**Crystals of four elements and their calculated mean nearest-neighbour distance and density**

For 8 crystals of four elements, we calculated the mean nearest-neighbour distance and density with PBEsol, using the unnamed plane-wave code. The results are collected in the table below. Unlike the other columns, the mean atomic mass is fixed by the formula and was not calculated.

| crystal | structure | mean nearest-neighbour distance (Å) | density (g/cm³) | mean atomic mass (u) |
|---|---|---|---|---|
| ZrSi4GeO12 | C222 | 1.644 | 2.7 | 26.0 |
| Ca3Cu2Cl2O4 | I4/mmm | 2.221 | 4.1 | 34.7 |
| NaScZn4P4 | P2/m | 2.441 | 4.3 | 45.3 |
| Cs2Ca2AsP | P4mm | 3.136 | 3.6 | 75.3 |
| ScGa2InSe6 | Imm2 | 2.533 | 5.2 | 77.3 |
| Y2I2NCl | P-4m2 | 2.838 | 5.3 | 80.2 |
| YBi2BrO4 | P4/mmm | 2.396 | 8.0 | 81.3 |
| TaWMoAs3 | P-6m2 | 2.551 | 11.7 | 114.3 |

Crystals with a higher density tend to have a higher mean atomic mass as well, although the trend is not strict. An example that departs from the trend is Ca3Cu2Cl2O4. Its density of 4.1 g/cm³ lies above the 3.6 g/cm³ of Cs2Ca2AsP, yet its mean atomic mass is lower: 34.7 u against 75.3 u. Although the atoms of Cs2Ca2AsP are heavier, it is the less dense of the two because they take up more room, with a volume per atom of 34.5 Å³ against 14.0 Å³ for Ca3Cu2Cl2O4. Density is the mean atomic mass divided by the volume per atom, so the larger volume accounts for the result. The density ranges from 2.7 g/cm³ for ZrSi4GeO12 to 11.7 g/cm³ for TaWMoAs3.